We calculated the formation energy and volume per atom for 13 crystals of space group I4mm with LDA in VASP. The results are given in the table.

```
crystal     formation energy (eV/atom)  volume per atom (Å³)
TiWO5                           -2.687                  17.1
W3MoO12                         -2.433                  13.7
WSnO5                           -1.996                  18.4
Cr3MoO12                        -1.864                  12.7
YSc2Al2N5                       -1.746                  10.8
RbSrLi2Se4                      -1.254                  22.9
RbBaLi2Se4                      -1.242                  24.2
RbCaLi2Se4                      -1.233                  21.9
LaRhSi3                         -0.901                  17.4
MgCd4Te2S3                      -0.571                  22.2
Ni6SbS2                         -0.346                  12.6
Fe2Co2Ni                        -0.005                   9.8
CoCuAg                           0.297                  12.4
```

In this set, the volume per atom ranged from 9.8 Å³ for Fe2Co2Ni to 24.2 Å³ for RbBaLi2Se4. Comparing the columns for volume per atom and formation energy revealed no clear tendency in either direction. Nearly equal volumes per atom did not mean similar formation energies: TiWO5 and LaRhSi3, at 17.1 Å³ and 17.4 Å³, had formation energies of -2.687 eV/atom and -0.901 eV/atom. The series RbCaLi2Se4 21.9 Å³, RbSrLi2Se4 22.9 Å³, RbBaLi2Se4 24.2 Å³ replaced a single element by the next one down its group, and each replacement raised the volume per atom.